**Calculated extinction coefficient at 589 nm, density, reflectance at 589 nm and mean nearest-neighbour distance for crystals of space group Amm2**

Below are the extinction coefficient at 589 nm, density, reflectance at 589 nm and mean nearest-neighbour distance of 14 crystals of space group Amm2. We calculated them with PBEsol, using VASP 6.6.1.

| crystal | extinction coefficient at 589 nm | density (g/cm³) | reflectance at 589 nm (%) | mean nearest-neighbour distance (Å) |
|---|---|---|---|---|
| AlAgSe2 | 0.486 | 4.9 | 26.4 | 2.4371 |
| ZnIn2SnSb4 | 1.375 | 5.7 | 41.0 | 2.7214 |
| Zn2Cu4GeSnSe8 | 0.756 | 5.7 | 29.0 | 2.4031 |
| Zr2HfTiN2 | 2.701 | 8.3 | 48.7 | 2.1654 |
| ScB3N4 | 0.125 | 3.4 | 23.2 | 1.5889 |
| TaTlF8 | 0.022 | 6.5 | 9.8 | 1.9985 |
| Zr2TiTaN2 | 2.891 | 8.6 | 50.9 | 2.1393 |
| AlAgTe2 | 0.691 | 5.3 | 31.7 | 2.6435 |
| Ba3SnO4 | 0.000 | 6.3 | 20.6 | 2.4197 |
| Ba3PbO4 | 0.000 | 7.1 | 20.4 | 2.5105 |
| Zn2Cu4SiGeSe8 | 0.765 | 5.5 | 29.3 | 2.3653 |
| Ba3CdO4 | 0.329 | 6.2 | 18.1 | 2.4508 |
| Zr2TiMoN2 | 3.129 | 7.1 | 53.3 | 2.1078 |
| TlSbF8 | 0.126 | 5.8 | 9.7 | 1.9857 |

Compare the reflectance at 589 nm with the extinction coefficient at 589 nm. In most cases the crystal whose reflectance at 589 nm is higher also has the higher extinction coefficient at 589 nm. Compare Ba3SnO4 and TlSbF8. Ba3SnO4 has the higher reflectance at 589 nm, 20.6 % against 9.7 %. But its extinction coefficient at 589 nm, 0.000, is lower than the 0.126 of TlSbF8. ScB3N4 and Ba3CdO4 also break the pattern. ScB3N4 has the higher reflectance at 589 nm, at 23.2 % against 18.1 %. Yet its extinction coefficient at 589 nm is lower: 0.125 against 0.329.